This table covers 11 crystals of space group P2/m. Their Debye temperature, shear modulus, maximum zone-centre phonon frequency without LO shift and mean nearest-neighbour distance were calculated in UPET at the PET-OMat-S level.

| crystal | elastic Debye temperature (K) | shear modulus (GPa) | max. phonon at Γ, no LO shift (cm⁻¹) | mean nearest-neighbour distance (Å) |
|---|---|---|---|---|
| InAgAu2Sn4 | 99.9 | 7 | 159.4 | 2.86 |
| LaAlGaAu3 | 217.6 | 36 | 290.8 | 2.79 |
| NiAu3Sn4 | 170.6 | 21 | 193.7 | 2.70 |
| Al5Ni2CuRu2 | 508.5 | 86 | 396.0 | 2.53 |
| Co4NiCu2Ru | 422.1 | 77 | 299.1 | 2.52 |
| FeRuTe2Se2 | 341.8 | 62 | 279.3 | 2.47 |
| CoNi2RuSi8 | 394.1 | 40 | 379.4 | 2.34 |
| Zr6HfRuN8 | 573.2 | 128 | 554.4 | 2.24 |
| ZrHf2TiN4 | 544.9 | 138 | 561.9 | 2.23 |
| Ca3Mg3N4 | 524.0 | 41 | 688.3 | 2.14 |
| Zn2PbN2 | 304.6 | 42 | 630.7 | 2.12 |

In this set, the mean nearest-neighbour distance is largest for InAgAu2Sn4 (2.86 Å) and smallest for Zn2PbN2 (2.12 Å). Crystals with a higher maximum zone-centre phonon frequency without LO shift tend to have a smaller mean nearest-neighbour distance. Al5Ni2CuRu2 runs against this trend: its maximum zone-centre phonon frequency without LO shift is higher than that of FeRuTe2Se2 (396.0 cm⁻¹ against 279.3 cm⁻¹), yet its mean nearest-neighbour distance, at 2.53 Å, is larger than the 2.47 Å of FeRuTe2Se2. Whether every one of these crystals can actually be made is not settled by such calculations. Some of them exist only on paper.